Volume per atom and density of states near the Fermi level of crystals that contain germanium

The table holds 12 crystals that contain germanium. It lists their volume per atom and density of states near the Fermi level. Tblite was used to compute these with GFN1-xTB.

| crystal | volume per atom (Å³) | DOS within 0.2 eV of the Fermi level (states/eV per atom) |
|---|---|---|
| GeC (NiAs type) | 11.117 | 0.30 |
| Si3Ge2PbC2 (Cmm2) | 17.277 | 0.26 |
| Si3Ge3PbC (R3m) | 21.220 | 0.22 |
| Si3Ge2SnC2 (R3m) | 16.554 | 0.22 |
| Si3Ge2PbC2 (R3m) | 17.354 | 0.20 |
| Ge6SnC (P3m1) | 21.817 | 0.17 |
| Si3GeC6 (R3m) | 10.655 | 0.16 |
| Si3Ge4Pb (P3m1) | 25.120 | 0.13 |
| Ge3C (P6_3mc) | 18.578 | 0.12 |
| Ge9Pb (R3m) | 25.862 | 0.08 |
| Si5Ge2C (R3m) | 19.718 | 0.08 |
| Ge9Pb (Imm2) | 25.730 | 0.05 |

Ge9Pb (R3m) has the largest volume per atom in the table, at 25.862 Å³. Si3GeC6 has the smallest, at 10.655 Å³. Crystals with a larger volume per atom mostly have a lower density of states near the Fermi level. This is a tendency, not a strict rule. An exception: Si3Ge3PbC has a volume per atom of 21.220 Å³, above the 10.655 Å³ of Si3GeC6. Its density of states near the Fermi level, 0.22 states/eV per atom, is higher than the 0.16 states/eV per atom of Si3GeC6. Among the crystals here, 9 contain carbon. For these, the volume per atom averages 17.143 Å³. For all others it averages 25.571 Å³.